The table holds electron affinity and ionisation energy for 7 films with (010) faces. The values come from PBE+D3 calculations run in SIESTA 5.4.2.

| crystal | crystal structure | film | electron affinity (eV) | ionisation energy (eV) |
|---|---|---|---|---|
| BaSnS2(010) | P2_1/c | 18.0 Å | 1.8 | 3.590 |
| ZnHg2Te3(010) | Imm2 | 6.9 Å | 3.5 | 4.859 |
| LaSbO4(010) | Pbcn | 12.9 Å | 2.8 | 5.085 |
| Mg2Zn3Te5(010) | R3m | 6.6 Å | 3.2 | 5.442 |
| Cd4SeS3(010) | Cm | 8.5 Å | 4.0 | 5.980 |
| CaHgF4(010) | Cmmm | 11.1 Å | 4.9 | 7.105 |
| SnSiO4(010) | Cmmm | 6.4 Å | 6.2 | 7.540 |

Crystals with a larger electron affinity mostly have a higher ionisation energy as well. Compare ZnHg2Te3(010) with LaSbO4(010): electron affinity 3.5 eV against 2.8 eV, ionisation energy 4.859 eV against 5.085 eV. The electron affinity of ZnHg2Te3(010) is larger, yet its ionisation energy is lower. The largest electron affinity in the table belongs to SnSiO4(010) (6.2 eV), the smallest to BaSnS2(010) (1.8 eV).